Elemental crystals: calculated mean nearest-neighbour distance, density of states near the Fermi level, density and Fermi velocity

Listed below are 8 elemental crystals, each with its mean nearest-neighbour distance, density of states near the Fermi level, density and Fermi velocity as calculated with r2SCAN+D3(BJ) in VASP.

```
crystal     mean nearest-neighbour distance (Å)  DOS within 0.2 eV of the Fermi level (states/eV per atom)  density (g/cm³)  mean Fermi velocity (×10⁵ m/s)
Ag (fcc)                                   2.88                                                      0.253            10.60                            14.8
Ag (R-3m)                                  2.88                                                      0.266            10.58                            13.8
Zn (hcp)                                   2.60                                                      0.171             7.70                            15.1
Sb (fcc)                                   3.35                                                      0.669             7.62                            14.5
In (Pm-3m)                                 3.02                                                      0.510             6.92                            14.3
La (fcc)                                   3.69                                                      1.740             6.51                             4.5
Br (Immm)                                  2.60                                                      0.536             4.48                             8.6
Si (Pm-3m)                                 2.51                                                      0.393             2.96                            13.6
```

A higher Fermi velocity is, for the most part, accompanied by a lower density of states near the Fermi level. One exception is Sb: its Fermi velocity is higher than that of Si (14.5 ×10⁵ m/s against 13.6 ×10⁵ m/s), yet its density of states near the Fermi level, 0.669 states/eV per atom, is higher than that of Si, 0.393 states/eV per atom. At the top of the range in density of states near the Fermi level stands La with 1.740 states/eV per atom, while Zn, with 0.171 states/eV per atom, sits at the bottom.